Table of lattice parameter a and formation energy for crystals of space group P-4m2 that contain phosphorus

This table covers 13 crystals of space group P-4m2 that contain phosphorus. Their lattice parameter a and formation energy were calculated with SevenNet-l3i5 using SevenNet.

```json
[
  {"crystal": "Ti4Ni3P8", "a (Å)": 3.48, "formation energy (eV/atom)": -0.85},
  {"crystal": "CdGeP2", "a (Å)": 3.92, "formation energy (eV/atom)": -0.07},
  {"crystal": "AlGa3As2P2", "a (Å)": 3.97, "formation energy (eV/atom)": -0.44},
  {"crystal": "GaBP2", "a (Å)": 3.38, "formation energy (eV/atom)": -0.27},
  {"crystal": "AlGaIn2P4", "a (Å)": 4.04, "formation energy (eV/atom)": -0.38},
  {"crystal": "CdPbP2", "a (Å)": 4.31, "formation energy (eV/atom)": 0.09},
  {"crystal": "LiIn3P2Te2", "a (Å)": 4.33, "formation energy (eV/atom)": -0.44},
  {"crystal": "Al2AsP", "a (Å)": 3.97, "formation energy (eV/atom)": -0.57},
  {"crystal": "CdSiP2", "a (Å)": 3.82, "formation energy (eV/atom)": -0.18},
  {"crystal": "CdSnP2", "a (Å)": 4.17, "formation energy (eV/atom)": -0.10},
  {"crystal": "In3AuP2Te2", "a (Å)": 4.37, "formation energy (eV/atom)": -0.23},
  {"crystal": "TiAlP2", "a (Å)": 3.91, "formation energy (eV/atom)": -0.60},
  {"crystal": "In2PN", "a (Å)": 3.88, "formation energy (eV/atom)": 0.03}
]
```

In this set the lattice parameter a is largest for In3AuP2Te2 (4.37 Å) and smallest for GaBP2 (3.38 Å). In this set, the lattice parameter a does not follow the formation energy in any recognizable way. Down one group of the periodic table, with only one element changed, the lattice parameter a rises at each step: CdSiP2 3.82 Å, CdGeP2 3.92 Å, CdSnP2 4.17 Å, CdPbP2 4.31 Å.